This table records the volume per atom and degree of spin polarisation near the Fermi level obtained for 13 crystals of four elements. All values were calculated with AM05 in SIESTA 5.4.2.

| crystal | structure | volume per atom (Å³) | degree of spin polarisation (%) |
|---|---|---|---|
| K2FeCuBr6 | P4/mmm | 27.63 | 54.6 |
| K2FeCuCl6 | P4/mmm | 23.16 | 52.9 |
| CaCoNiBi2 | I-4m2 | 22.02 | 38.6 |
| Ba2TaRuO6 | Fm-3m | 13.15 | 32.1 |
| TaRuPb2O6 | Pmm2 | 12.81 | 29.3 |
| TaRuSn2O6 | Pmm2 | 12.80 | 26.5 |
| Sr2HfRuO6 | I4/m | 12.77 | 86.5 |
| Sr2TaRuO6 | P4/mmm | 12.60 | 24.6 |
| BaRu2PbO6 | Imm2 | 12.53 | 2.0 |
| Sc2RuBiO6 | R3 | 12.46 | 94.3 |
| BaCaRu2O6 | Imm2 | 12.12 | 2.8 |
| Fe2RuBiO6 | R3 | 11.39 | 82.4 |
| AlFeBi2O6 | C2/m | 11.02 | 59.2 |

Comparing volume per atom with degree of spin polarisation near the Fermi level for these crystals gave no clear tendency in either direction. The volume per atom of Sr2HfRuO6 (12.77 Å³) was close to that of Sr2TaRuO6 (12.60 Å³). Their degree of spin polarisation near the Fermi level, however, was clearly different, at 86.5 % and 24.6 %.